**Defect formation energy, maximum shift of a host atom and outward shift of the neighbours across point defects in crystals that contain tellurium**

For 13 point defects in crystals that contain tellurium the table gives defect formation energy, maximum shift of a host atom and outward shift of the neighbours, each value calculated at the PET-OMat-S+D3(BJ) level with UPET.

| crystal | crystal structure | defect | defect formation energy (eV) | max. shift of a host atom (Å) | mean outward shift of neighbours (Å) |
|---|---|---|---|---|---|
| Mo2TeSe3 | Pmm2 | Te vacancy, cell of 23 atoms | 2.79 | 0.1 | −0.06 |
| NaSbTe2 | R-3m | Sb vacancy, cell of 27 atoms | 2.43 | 0.1 | −0.05 |
| LiInTe2 | I-42d | Li vacancy, cell of 31 atoms | 2.26 | 0.3 | −0.23 |
| Ga3InTeSe3 | P3m1 | Te-on-In antisite, −0.75% biaxial strain in the (0001) plane, cell of 32 atoms | 2.12 | 0.9 | 0.15 |
| Sb6Te8Se | Cm | Sb vacancy (site 1 of 6), cell of 29 atoms | 1.26 | 0.2 | −0.04 |
| BiSb3Te3Se3 | Cm | Se-on-Sb antisite (next to 3 Se and 3 Te), cell of 30 atoms | 1.11 | 0.3 | 0.01 |
| Bi2Sb2Te5S | C2/m | S-on-Sb antisite, cell of 30 atoms | 1.05 | 0.5 | 0.12 |
| BiSbTe3 | – | Te-on-Bi antisite, sheet, cell of 35 atoms | 1.00 | 0.1 | −0.09 |
| Sb2Te3 | R-3m | Sb vacancy, +2% biaxial strain in the (0001) plane, cell of 34 atoms | 0.77 | 0.2 | −0.02 |
| Ga2In2TeSe3 | P3m1 | Te vacancy, −3% biaxial strain in the (0001) plane, cell of 31 atoms | 0.54 | 0.4 | −0.35 |
| Sb2TeSeS | R3m | Se-on-S antisite, cell of 35 atoms | 0.16 | 0.1 | 0.06 |
| In2TeSe | R3m | Se-on-Te antisite, cell of 28 atoms | −0.47 | 0.1 | −0.07 |
| Al2TeSe | R3m | Se-on-Te antisite, cell of 52 atoms | −0.87 | 0.1 | −0.09 |

If you run down the column, the Te vacancy in Mo2TeSe3 has the highest defect formation energy at 2.79 eV, and the Se-on-Te antisite in Al2TeSe has the lowest at −0.87 eV. In this table the maximum shift of a host atom and the defect formation energy don't show any clear relation to each other. All the defects are neutral, with energies taken for atoms exchanged with the pure elements.